# Computed band gap and formation energy of crystals of space group C2/m that contain tin

The table below lists the band gap and formation energy of 11 crystals of space group C2/m that contain tin. All values were calculated with PBE in Quantum ESPRESSO. As a rule, PBE gives band gaps that are smaller than the measured values.

| crystal | band gap (eV) | formation energy (eV/atom) |
|---|---|---|
| Sr2ZrSnO6 | 3.7 | -2.7623 |
| Mg2HfSn2O8 | 2.3 | -2.2784 |
| HfSiSn2O8 | 2.1 | -2.2509 |
| ZrSiSn2O8 | 2.2 | -2.2182 |
| TiSiSn2O8 | 1.7 | -2.1279 |
| Ge3SnO8 | 0.8 | -1.5537 |
| CuSnO3 | 0.0 | -1.0704 |
| Nb2WSnS8 | 0.0 | -0.7215 |
| Ni3Sn4 | 0.0 | -0.2145 |
| Au3PdSn2 | 0.0 | -0.1343 |
| Cd2Ni3Sn2 | 0.0 | -0.0882 |

- The band gap and the formation energy tend to run in opposite directions here. Where the band gap is larger, the formation energy is mostly lower.
- One exception is ZrSiSn2O8. Its band gap is larger than that of HfSiSn2O8 (2.2 eV against 2.1 eV), yet its formation energy is higher (-2.2182 eV/atom against -2.2509 eV/atom).
- Of the crystals listed, 7 contain oxygen. Their mean formation energy is -2.0374 eV/atom, while that of the others is -0.2896 eV/atom.